Crystals that contain aluminium: formation energy and estimated Vickers hardness

The following 13 crystals that contain aluminium were calculated with MACE-MPA-0 in MACE, and the table gives their formation energy and estimated Vickers hardness. Mean atomic masses follow from the formula of each crystal and are not results of the calculations.

```
crystal        structure  formation energy (eV/atom)  estimated Vickers hardness (GPa)  mean atomic mass (u)
AlGa5N6             P31m                       -0.69                             15.48                 38.30
Al3GaIn2N6            P1                       -0.80                             13.65                 38.70
AlP          zinc blende                       -0.63                              6.70                 28.98
Al3AsP2               Cc                       -0.59                              6.42                 36.30
AlBP2              P-4m2                       -0.25                              6.31                 24.93
Al2GaIn2P5            Cm                       -0.41                              5.77                 50.82
AlGa2As3              Cm                       -0.40                              4.92                 65.20
Al3Ga3As5N          Pmm2                       -0.31                              4.58                 56.56
Al3SbAs2            P3m1                       -0.35                              4.42                 58.76
Al3GaSb2As2         Amm2                       -0.28                              4.28                 68.00
AlGa2Sb2As          Imm2                       -0.22                              4.08                 80.81
AlGaSbAs            P3m1                       -0.27                              4.07                 73.35
Al5As2P2N            R3m                       -0.53                              3.31                 36.07
```

In general, the estimated Vickers hardness is lower where the formation energy is higher. The relation is a tendency, not a rule. AlBP2 and Al5As2P2N do not follow this tendency. AlBP2 has the higher formation energy (-0.25 eV/atom against -0.53 eV/atom), but its estimated Vickers hardness (6.31 GPa) is higher than that of Al5As2P2N (3.31 GPa). The estimated Vickers hardness ranges from 3.31 GPa for Al5As2P2N to 15.48 GPa for AlGa5N6.